The band gap, density and mean nearest-neighbour distance of the 6 crystals of space group R3m that contain oxygen in the following table are calculated values, obtained with LAK as implemented in VASP.

\begin{tabular}{lrrr}
\hline
crystal & band gap (eV) & density (g/cm³) & mean nearest-neighbour distance (Å) \\
\hline
NaCNO & 4.752 & 2.0 & 1.50 \\
MgAl2O4 & 5.696 & 3.6 & 1.87 \\
RbBrO3 & 4.325 & 4.0 & 1.95 \\
SrZrO3 & 4.092 & 5.2 & 2.19 \\
HfSnO3 & 3.296 & 7.9 & 2.06 \\
HfPbO3 & 3.676 & 9.9 & 2.12 \\
\hline
\end{tabular}

The density ranges from 2.0 g/cm³ for NaCNO up to 9.9 g/cm³ for HfPbO3. In general, a higher density goes along with a smaller band gap in this set. This is not without exceptions. MgAl2O4, whose density of 3.6 g/cm³ is higher than that of NaCNO (2.0 g/cm³), has a band gap of 5.696 eV, which is larger than the 4.752 eV of NaCNO.